Calculated minimum direct gaps for crystals that contain aluminium

For 8 crystals that contain aluminium, the minimum direct gaps were computed at the PBEsol+D3 level with PySCF 2.15.1. The values are given in the table. The calculations were carried out on structures relaxed with PBE+D3(BJ). The mean atomic mass was not a result of the calculations but followed from the chemical formula.

```
crystal	mean atomic mass (u)	minimum direct gap (eV)
Al2B4SbN5 (Amm2)	24.08	0.529
Al3B3PN5 (P3m1)	17.87	1.319
AlB3N4 (P-6m2)	14.43	2.303
Al2TeSe (P-6m2)	65.13	1.066
AlB3PN3 (Pmm2)	16.55	1.488
Al2SeS (R3m)	41.25	2.293
Al2B4PN5 (Amm2)	16.52	0.883
Al4Se3S (P3m1)	47.11	2.026
```

We found no systematic connection between the mean atomic mass and the minimum direct gap here. The minimum direct gap ranged from 0.529 eV for Al2B4SbN5 to 2.303 eV for AlB3N4.